The bulk modulus and longitudinal speed of sound given below were computed for 13 crystals of three elements at the PET-OMAD-S level, with UPET used for all runs.

```
crystal            bulk modulus (GPa)  longitudinal speed of sound (km/s)
BNO4 (I-4)                      122.7                                9.32
ZrNbB4 (P6/mmm)                 227.5                                8.64
HfNb3C4 (Pm-3m)                 264.1                                7.09
ScInN2 (Pmmn)                   177.2                                6.96
TiAlRu2 (Heusler)               203.0                                6.27
Ga2CoRu (Heusler)               198.1                                5.58
AlIn2As3 (I-4m2)                 57.6                                4.31
RbK3F4 (Pm-3m)                   32.1                                4.29
In3As2N (I-4m2)                  71.4                                4.26
MoPbO4 (I4_1/a)                  70.1                                3.87
Cd3TeS2 (I-4m2)                  52.5                                3.68
Cd2TeS (R3m)                     47.1                                3.44
RbIO3 (R3m)                      24.7                                3.16
```

The lowest bulk modulus is obtained for RbIO3 (24.7 GPa) and the highest bulk modulus for HfNb3C4 (264.1 GPa). On the whole, longitudinal speed of sound increases along with bulk modulus: where the bulk modulus is higher, the longitudinal speed of sound is usually higher too. Exceptions exist, such as TiAlRu2 compared with BNO4. The bulk modulus of TiAlRu2 (203.0 GPa) is higher than that of BNO4 (122.7 GPa), but its longitudinal speed of sound (6.27 km/s) is lower than 9.32 km/s. The same is seen when In3As2N is compared with AlIn2As3. Although the bulk modulus of In3As2N is higher (71.4 GPa vs. 57.6 GPa), the longitudinal speed of sound of In3As2N is lower, at 4.26 km/s compared with 4.31 km/s for AlIn2As3.